# Calculated density of states near the Fermi level, density, volume per atom and net spin moment per atom for crystals of two elements

The 8 crystals of two elements in the following table were each treated with PBEsol in VASP 6.6.1, and the table shows the calculated density of states near the Fermi level, density, volume per atom and net spin moment per atom.

```json
[
  {"crystal": "Al3Co (R-3m)", "DOS within 0.2 eV of the Fermi level (states/eV per atom)": 0.50, "density (g/cm³)": 4.139, "volume per atom (Å³)": 14.03, "net moment per atom (μB)": 0.11},
  {"crystal": "Mn3B4 (Immm)", "DOS within 0.2 eV of the Fermi level (states/eV per atom)": 0.63, "density (g/cm³)": 6.388, "volume per atom (Å³)": 7.73, "net moment per atom (μB)": 0.65},
  {"crystal": "TiAg3 (Cu3Au type)", "DOS within 0.2 eV of the Fermi level (states/eV per atom)": 1.38, "density (g/cm³)": 9.079, "volume per atom (Å³)": 16.99, "net moment per atom (μB)": 0.52},
  {"crystal": "TaCo2 (cubic Laves)", "DOS within 0.2 eV of the Fermi level (states/eV per atom)": 1.41, "density (g/cm³)": 13.572, "volume per atom (Å³)": 12.19, "net moment per atom (μB)": 0.18},
  {"crystal": "Co2Ru (CdI2 type)", "DOS within 0.2 eV of the Fermi level (states/eV per atom)": 1.42, "density (g/cm³)": 10.556, "volume per atom (Å³)": 11.48, "net moment per atom (μB)": 0.87},
  {"crystal": "Mn3Ga (P6_3/mmc)", "DOS within 0.2 eV of the Fermi level (states/eV per atom)": 1.50, "density (g/cm³)": 8.578, "volume per atom (Å³)": 11.35, "net moment per atom (μB)": 0.78},
  {"crystal": "HfV (CsCl type)", "DOS within 0.2 eV of the Fermi level (states/eV per atom)": 1.62, "density (g/cm³)": 10.994, "volume per atom (Å³)": 17.33, "net moment per atom (μB)": 0.96},
  {"crystal": "ErP2 (P6/mmm)", "DOS within 0.2 eV of the Fermi level (states/eV per atom)": 2.53, "density (g/cm³)": 7.152, "volume per atom (Å³)": 17.74, "net moment per atom (μB)": 0.79}
]
```

There is a general tendency for the density of states near the Fermi level to rise with the net spin moment per atom: a larger net spin moment per atom mostly goes with a higher density of states near the Fermi level. Compare Mn3B4 with TaCo2: Mn3B4 has the larger net spin moment per atom (0.65 μB against 0.18 μB) but the lower density of states near the Fermi level (0.63 states/eV per atom against 1.41 states/eV per atom). Mn3Ga and ErP2 have nearly the same net spin moment per atom (0.78 μB and 0.79 μB), but clearly different values of density of states near the Fermi level: 1.50 states/eV per atom and 2.53 states/eV per atom.